### Overview of crystals that contain oxygen with calculated band gaps

The values in this table come from AM05 calculations in ABINIT and cover the band gaps of 9 crystals that contain oxygen. Before these calculations, we relax all crystal structures with HSE06. The mean atomic mass column derives from the formula of each crystal, not from the calculations.

```
crystal,band gap (eV),mean atomic mass (u)
SiO2 (I-42d),5.980,20.0
MgHfO3 (R-3),5.070,50.2
MgTiO3 (R-3),3.697,24.0
Na2CO3 (P6_3/mmc),3.349,17.7
SnO2 (I-42d),2.529,50.2
Sr2AgAuO4 (C2/m),1.466,68.0
SrBi2O6 (P-31m),1.443,66.8
Sr2CuAuO4 (C2/m),1.195,62.5
W2SO5 (P4mm),0.575,60.0
```

The band gap ranges from 0.575 eV for W2SO5 to 5.980 eV for SiO2. Crystals with a higher mean atomic mass mostly have a smaller band gap. Counter to this tendency, the band gap of Sr2AgAuO4 (1.466 eV) is larger than that of W2SO5 (0.575 eV), even though the mean atomic mass of Sr2AgAuO4 is higher (68.0 u vs 60.0 u). The 3 crystals that contain strontium have a mean band gap of 1.368 eV, the others a mean of 3.533 eV.

Measured band gaps are usually larger than those from AM05.